We calculate the minimum direct gaps of 7 crystals of three elements with PBE in Elk and collect the values in the table below. We take the crystal structures from an earlier relaxation with PBEsol. Unlike the other columns, the mean atomic mass follows directly from the formula.

```
crystal	structure	mean atomic mass (u)	minimum direct gap (eV)
Sr2IN	R-3m	79.04	1.90
KLaF4	P-6m2	42.33	4.63
LiBF4	P-43m	15.62	9.24
Ga3AsP2	P3m1	57.67	1.25
MnGeO3	R-3	35.11	1.22
BaAg2Se2	I4/mmm	102.20	0.83
Pb2SeS	Pmmn	131.36	0.27
```

LiBF4 has the largest minimum direct gap in the table, 9.24 eV, and Pb2SeS the smallest, 0.27 eV. In most pairs of crystals, the one with the larger minimum direct gap has the lower mean atomic mass. Compare Sr2IN with MnGeO3: Sr2IN has the larger minimum direct gap (1.90 eV versus 1.22 eV) but the higher mean atomic mass (79.04 u versus 35.11 u).